The table below lists 6 crystals that contain nickel. For each crystal it gives the formation energy and mean nearest-neighbour distance. All values were calculated with PET-OMat-S in UPET 0.3.1. One caution applies here. Some of these crystals exist only on paper. Calculations of this kind do not tell us whether all of them can be made.

| crystal | structure | formation energy (eV/atom) | mean nearest-neighbour distance (Å) |
|---|---|---|---|
| Al4CoNi2Ru | Pmmm | -0.6614 | 2.513 |
| BaCoNiAs2 | I-4m2 | -0.6183 | 2.566 |
| TiNiWMoGe8 | Pm | -0.0872 | 2.581 |
| Ni3Ag4Rh | R3m | 0.2292 | 2.644 |
| Mn6NiPt5 | Pmmm | -0.3141 | 2.658 |
| NiIr5 | P-6m2 | 0.0722 | 2.660 |

There is a tendency in the table. Crystals with a larger mean nearest-neighbour distance generally show a higher formation energy. It holds for most crystals, but not necessarily for all. Take Mn6NiPt5 and TiNiWMoGe8 as a counterexample. Their mean nearest-neighbour distance values are 2.658 Å and 2.581 Å. Their formation energy values are -0.3141 eV/atom and -0.0872 eV/atom. So Mn6NiPt5 has the larger mean nearest-neighbour distance, but its formation energy is lower. Let us start with the formation energy. Ni3Ag4Rh has the highest formation energy in the table, at 0.2292 eV/atom. Al4CoNi2Ru has the lowest, at -0.6614 eV/atom.